## Calculated maximum shift of a host atom and outward shift of the neighbours of germanium vacancies

All entries in the table come from r2SCAN calculations in VASP 6.6.1 and give the maximum shift of a host atom and outward shift of the neighbours of 14 germanium vacancies.

\begin{tabular}{lrrrr}
\hline
crystal & crystal structure & defect & max. shift of a host atom (Å) & mean outward shift of neighbours (Å) \\
\hline
Ge3N4 & P31c & Ge vacancy (site 2 of 2), cell of 27 atoms & 0.392 & 0.064 \\
SiGe3 & P-6m2 & Ge vacancy (site 3 of 3), cell of 31 atoms & 0.222 & -0.127 \\
Si5Ge3 & R3m & Ge vacancy (site 2 of 3), cell of 31 atoms & 0.116 & -0.112 \\
Si3Ge5 & P3m1 & Ge vacancy (site 5 of 5), cell of 31 atoms & 0.325 & -0.079 \\
Cd2SiGeAs4 & I-4 & Ge vacancy, cell of 31 atoms & 0.658 & -0.574 \\
Si13Ge3 & R3m & Ge vacancy (site 3 of 3), cell of 31 atoms & 0.433 & -0.080 \\
Ge3C & P6\_3mc & Ge vacancy (next to 1 C), cell of 31 atoms & 0.478 & 0.122 \\
SiGe2 & C2/m & Ge vacancy (next to 2 Ge and 2 Si), +0.5\% biaxial strain in the (001) plane, cell of 35 atoms & 0.250 & -0.136 \\
Si4GeC3 & P-43m & Ge vacancy, cell of 63 atoms & 0.071 & -0.071 \\
Si7Ge & Pm & Ge vacancy, cell of 31 atoms & 0.300 & -0.154 \\
GeTe & R3m & Ge vacancy, cell of 31 atoms & 0.150 & 0.024 \\
Si3Ge4Sn & P-43m & Ge vacancy, cell of 31 atoms & 1.549 & -0.430 \\
SiGe7 & R3m & Ge vacancy (site 2 of 7), cell of 31 atoms & 0.381 & -0.163 \\
Si3Ge & Pmma & Ge vacancy, cell of 31 atoms & 0.367 & -0.104 \\
\hline
\end{tabular}

The Ge vacancy in Cd2SiGeAs4 sits at the bottom of the outward shift of the neighbours range with -0.574 Å, and the Ge vacancy in Ge3C at the top with 0.122 Å. The values of maximum shift of a host atom scatter without a clear dependence on outward shift of the neighbours. A mean outward shift of the neighbours of -0.185 Å holds for the 11 crystals that contain silicon, compared with 0.070 Å for the remaining ones.